# Calculated substitution energy, change in volume per atom and distance to the site's neighbours of silver-doped crystals

Each of the 8 silver-doped crystals below was calculated with PET-OMat-S in UPET, and the table gives the resulting substitution energy, change in volume per atom and distance to the site's neighbours.

| crystal | crystal structure | defect | substitution energy (eV) | change in volume (%) | mean distance to neighbours (Å) |
|---|---|---|---|---|---|
| MgF2 | rutile | Ag-doped, +1.5% biaxial strain in the (001) plane, cell of 24 atoms | 7.627 | 3.231 | 2.23 |
| CaMgF4 | Cmmm | Ag-doped, cell of 24 atoms | 7.023 | 3.758 | 2.30 |
| TiReSi | P-62m | Ag-doped, cell of 27 atoms | 1.813 | 1.022 | 2.52 |
| Ni | fcc | Ag-doped, cell of 27 atoms | 1.168 | 2.368 | 2.55 |
| FeCo | CsCl type | Ag-doped, cell of 32 atoms | 1.235 | 1.379 | 2.57 |
| ZrCd2 | cubic Laves | Ag-doped, cell of 24 atoms | 0.142 | -0.546 | 2.80 |
| CuAu | P4/mmm | Ag-doped, cell of 32 atoms | 0.229 | 1.362 | 2.83 |
| NbAl2Ru | I-4m2 | Ag-doped, cell of 32 atoms | 1.309 | 1.430 | 2.85 |

The change in volume per atom ranges from -0.546 % for Ag-doped ZrCd2 up to 3.758 % for Ag-doped CaMgF4. On the whole, the substitution energy rises with the change in volume per atom: where the change in volume per atom is larger, the substitution energy tends to be higher too. One case against the tendency: Ag-doped Ni has a change in volume per atom of 2.368 % and Ag-doped TiReSi one of 1.022 %, but the substitution energy of Ag-doped Ni (1.168 eV) is lower than that of Ag-doped TiReSi (1.813 eV). The energies listed are for neutral defects, where atoms are exchanged with the pure elements.